Crystals of space group P3m1 that contain copper and their calculated Young's modulus, elastic constant C33 and Poisson's ratio

The table below lists the Young's modulus, elastic constant C33 and Poisson's ratio of 10 crystals of space group P3m1 that contain copper, all calculated with EAM in LAMMPS 22 Jul 2025.

```
crystal,Young's modulus (GPa),C33 (GPa),Poisson's ratio
Co10NiCu,177.6,332,0.334
CoNiCu2,158.8,263,0.314
CoNi2Cu,177.4,262,0.302
Co2CuAg,110.4,233,0.366
Co3NiCu8Ag4,89.7,230,0.382
AlCo2Cu,96.5,189,0.320
TiCuAg2,90.8,183,0.359
TiAlCu,88.0,158,0.336
Ti2AlCu,80.2,140,0.348
Al3CuPt,35.9,131,0.431
```

The Young's modulus and the elastic constant C33 tend to rise together: where the Young's modulus is higher, the elastic constant C33 is mostly higher too. CoNi2Cu and CoNiCu2 go against this: CoNi2Cu has the higher Young's modulus of the two (177.4 GPa against 158.8 GPa), yet its elastic constant C33 is lower (262 GPa against 263 GPa).